# Numerical results for sheets that contain arsenic: ionisation energy and minimum direct gap

This table contains 10 sheets that contain arsenic. For each, the ionisation energy and minimum direct gap were calculated with HSE06@PBE in GPAW. The structures used here come from a prior relaxation with PBE+D3(BJ).

| crystal | form | ionisation energy (eV) | minimum direct gap (eV) |
|---|---|---|---|
| As2O3 | 2 layers | 6.86 | 5.4 |
| As2Te3 | 3 layers | 4.96 | 0.9 |
| GeAsSe | 3 layers | 6.05 | 2.4 |
| AsPS3 | 2 layers | 6.28 | 3.1 |
| CaAsTe3 | 3 layers | 5.80 | 1.2 |
| As4Se3S3 | single layer | 5.62 | 1.5 |
| AsPO4 | single layer | 10.03 | 6.2 |
| As2Se3 | 3 layers | 5.46 | 1.8 |
| As2S3 | single layer | 6.24 | 3.2 |
| SbAsTe2Se | single layer | 4.96 | 1.2 |

- AsPO4 shows the largest minimum direct gap in the table, 6.2 eV. The smallest minimum direct gap, 0.9 eV, belongs to As2Te3.
- Across the table, the ionisation energy mostly increases with the minimum direct gap.
- The tendency does not hold for As2Se3 compared with CaAsTe3. Although the minimum direct gap of As2Se3 is larger, at 1.8 eV against 1.2 eV, its ionisation energy of 5.46 eV is lower than the 5.80 eV of CaAsTe3.